# Calculated values of change in volume per atom, maximum atomic spin moment, density of states near the Fermi level and distance to the site's neighbours for point defects in crystals that contain platinum

The following table reports calculated change in volume per atom, maximum atomic spin moment, density of states near the Fermi level and distance to the site's neighbours for 9 point defects in crystals that contain platinum, obtained with PBEsol in VASP 6.6.1.

| crystal | crystal structure | defect | change in volume (%) | max. spin moment of an atom (μB) | DOS within 0.4 eV of the Fermi level (states/eV per atom) | mean distance to neighbours (Å) |
|---|---|---|---|---|---|---|
| Fe3Co2Pt | P4/mmm | 12.5% Ru | 1.6 | 2.8 | 1.1 | 2.55 |
| Fe5Ni4Pt | P4/mmm | 20% Mn | 1.1 | 3.0 | 0.9 | 2.52 |
| Cu2AgPt | Pmm2 | 6.25% Mn | 0.5 | 3.6 | 0.4 | 2.68 |
| Mn2Ni5Pt | P4/mmm | 5% Cu | 0.3 | 3.2 | 1.1 | 2.51 |
| PtTe | NiAs type | Mn-doped, cell of 32 atoms | 0.0 | 3.6 | 0.5 | 2.79 |
| Mn2Pt2SnSb | R3m | 12.5% Cr | -0.1 | 3.7 | 0.4 | 2.65 |
| MnPt7 | Fm-3m | Co-doped, cell of 32 atoms | -0.4 | 3.8 | 1.2 | 2.74 |
| MnCoNi3Pt3 | P4mm | 16.7% Fe | -1.8 | 3.4 | 1.1 | 2.59 |
| Co2Pt | CdI2 type | 25% Cu | -3.0 | 1.7 | 1.0 | 2.60 |

A larger distance to the site's neighbours is, for most of the crystals, accompanied by a larger maximum atomic spin moment. Comparing Co2Pt with 25% Cu and Mn2Ni5Pt with 5% Cu shows a deviation from this behaviour, since Co2Pt with 25% Cu combines a larger distance to the site's neighbours (2.60 Å against 2.51 Å) with a maximum atomic spin moment that is smaller (1.7 μB against 3.2 μB). Averaged over the 3 crystals that contain nickel, the distance to the site's neighbours is 2.54 Å, against 2.67 Å for the others. A comparison of MnCoNi3Pt3 with 16.7% Fe and Co2Pt with 25% Cu reveals a clear difference in maximum atomic spin moment (3.4 μB and 1.7 μB) despite nearly equal values of the distance to the site's neighbours (2.59 Å and 2.60 Å).